The table below lists the shear modulus and bulk modulus of 15 crystals that contain phosphorus, all of which I calculated with PET-OMAD-S in UPET 0.3.1.

\begin{tabular}{lrrr}
\hline
crystal & structure & shear modulus (GPa) & bulk modulus (GPa) \\
\hline
Sn4As3P & Pm-3m & 33 & 73.50 \\
AlIn4P5 & I-4 & 32 & 68.09 \\
B4P3N & P-43m & 180 & 192.73 \\
GaBSbP & P3m1 & 57 & 87.11 \\
Al3GaSb3P & Pm & 29 & 56.08 \\
Al2Ga2Sb3P & P3m1 & 29 & 55.33 \\
Zn2P3C2N & Cc & 13 & 30.40 \\
GaInB6P4N4 & Cm & 76 & 135.92 \\
AlGaAsP & I2\_12\_12\_1 & 40 & 73.53 \\
Ga2In4Sb5P & P3m1 & 22 & 45.28 \\
NbP & WC type & 101 & 175.50 \\
Ag2SbPS4 & C2/m & 28 & 81.54 \\
Ta2P3 & Pnma & 76 & 164.74 \\
AlIn4BBi4P2 & C222 & 19 & 48.75 \\
Ga3InAsP3 & P3m1 & 37 & 69.48 \\
\hline
\end{tabular}

When I compared the bulk modulus with the shear modulus, a higher bulk modulus was most of the time linked to a higher shear modulus. An example that breaks the pattern is Ag2SbPS4 compared with AlIn4P5. Its bulk modulus (81.54 GPa) is higher than that of AlIn4P5 (68.09 GPa), and still its shear modulus (28 GPa) is lower than the 32 GPa of AlIn4P5.